## Volume per atom, elastic constant C12, longitudinal speed of sound and elastic constant C11 across a set of crystals that contain calcium

The table summarizes MACE-MPA-0 results from MACE 0.3.16 for the volume per atom, elastic constant C12, longitudinal speed of sound and elastic constant C11 of 11 crystals that contain calcium.

| crystal | volume per atom (Å³) | C12 (GPa) | longitudinal speed of sound (km/s) | C11 (GPa) |
|---|---|---|---|---|
| Rb2Ca2SbAs (P4mm) | 37.394 | 8.0 | 3.34 | 43.46 |
| Ca8MgCdSe10 (P3m1) | 31.383 | 44.1 | 4.20 | 54.98 |
| Ca3BiN (Pm-3m) | 23.833 | 28.9 | 4.66 | 96.74 |
| CaSiGe (R3m) | 22.750 | 39.9 | 5.90 | 114.79 |
| CaGa5 (F-43m) | 20.332 | 32.1 | 3.09 | 57.81 |
| BaCaHf2O6 (P4/mmm) | 14.331 | 92.0 | 6.18 | 319.37 |
| CaPt3PbO8 (R3m) | 14.298 | 112.6 | 4.12 | 196.04 |
| Ca2TiPbO6 (P4/mmm) | 13.494 | 119.0 | 6.66 | 243.29 |
| CaRu2O6 (P-31m) | 13.275 | 83.5 | 4.78 | 165.13 |
| SrCaRu2O6 (P4/mmm) | 12.398 | 146.0 | 6.44 | 228.98 |
| Ca2GaOsO6 (Fm-3m) | 11.945 | 116.8 | 6.37 | 258.86 |

The volume per atom spans from 11.945 Å³ for Ca2GaOsO6 up to 37.394 Å³ for Rb2Ca2SbAs. In this set the volume per atom and the elastic constant C12 pull in opposite directions: where the volume per atom is larger, the elastic constant C12 is mostly lower.

Not every crystal follows this pattern. Compare Ca8MgCdSe10 and CaGa5, whose volume per atom values are 31.383 Å³ and 20.332 Å³, respectively. Although the volume per atom of Ca8MgCdSe10 is larger, its elastic constant C12 (44.1 GPa) is higher than that of CaGa5 (32.1 GPa). On average, the volume per atom comes to 13.290 Å³ for the 6 crystals that contain oxygen and to 27.138 Å³ for the others.